### Crystals of space group R-3m: calculated elastic constant C44 and minimum direct gap

The elastic constant C44 and minimum direct gap of 19 crystals of space group R-3m have been calculated with PBEsol, using VASP. The results are collected in the following table.

```
crystal    C44 (GPa)  minimum direct gap (eV)
CdSnS2            32                    0.624
K3Cu3As2          16                    1.202
CsBiTe2           19                    1.227
K3Cu3P2           17                    1.297
Y2ScGaN4          85                    1.338
Y3InN4            91                    1.379
CaPbTe2           37                    1.396
LiAg3H4F8          4                    1.742
HfSi5N8          180                    1.774
ScCuS2             0                    1.806
PbCN2             16                    2.107
AlGaCu2O4         34                    2.115
AlAgS2             4                    2.189
SrMgS2            42                    3.062
KGaO2             53                    3.349
Cs2CdS2O6         17                    3.494
K5ICl4            13                    3.533
BaTiF6            18                    4.588
RbYF4             27                    7.162
```

In this set, the elastic constant C44 and the minimum direct gap appear to be unrelated. Of all entries, HfSi5N8 has the highest elastic constant C44, at 180 GPa, while ScCuS2 has the lowest, at 0 GPa. Among the crystals, 4 contain nitrogen. Their mean elastic constant C44 is 93 GPa, against 22 GPa for the remainder.